## Bulk modulus, volume per atom and Young's modulus of crystals that contain tantalum

The following table contains bulk modulus, volume per atom and Young's modulus for 10 crystals that contain tantalum. The values were calculated with the unnamed plane-wave code at the PBE level.

```
crystal       structure  bulk modulus (GPa)  volume per atom (Å³)  Young's modulus (GPa)
LaTaO4             C2/c              117.83                14.100                    132
LuScTa2O8            C2              157.52                11.730                    168
Ti4Ta2NbVSi8       Cmmm              150.19                14.960                    189
Ta2NbGe6           C222              148.00                16.415                    258
TaNbP2               Pc              196.55                15.936                    297
TaAlRu2          P4/mmm              228.77                14.806                    307
ZrTa2N3           P-62m              278.61                11.915                    411
ZrHf2Ta3N6        P-62m              290.98                11.256                    428
TaV2B6             R-3m              286.90                 8.385                    530
TaVN2              Imm2              325.52                 9.863                    569
```

Crystals with a higher bulk modulus tend to have a smaller volume per atom. This tendency is not followed by TaNbP2 and LaTaO4. Although TaNbP2 has the higher bulk modulus (196.55 GPa against 117.83 GPa), its volume per atom is larger (15.936 Å³ against 14.100 Å³).